Listed below are 7 crystals that contain chlorine with their minimum direct gap, effective electron mass and effective hole mass. All values were computed with RPBE+D3 using PySCF 2.15.1. Crystal structures were relaxed beforehand with PBEsol.

| crystal | minimum direct gap (eV) | electron mass (mₑ) | hole mass (mₑ) |
|---|---|---|---|
| Sr3NCl3 (Pm-3m) | 1.48 | 0.497 | 0.6 |
| CsSnI2Cl (Pmmm) | 1.71 | 0.734 | 0.3 |
| Sr3SbCl3 (Pm-3m) | 1.89 | 0.419 | 0.3 |
| CsGeI2Cl (Pmmm) | 1.91 | 0.762 | 0.3 |
| Sr3AsCl3 (Pm-3m) | 1.95 | 0.443 | 0.4 |
| Sr3PCl3 (Pm-3m) | 2.02 | 0.467 | 0.4 |
| CsPbI2Cl (Pmmm) | 2.38 | 0.747 | 0.4 |

The data show no systematic dependence of effective electron mass on effective hole mass. The effective electron mass shows no steady trend down the group: CsGeI2Cl 0.762 mₑ, CsSnI2Cl 0.734 mₑ, CsPbI2Cl 0.747 mₑ. For the 3 members that contain iodine, the mean effective electron mass is 0.748 mₑ. For all other members it is 0.457 mₑ.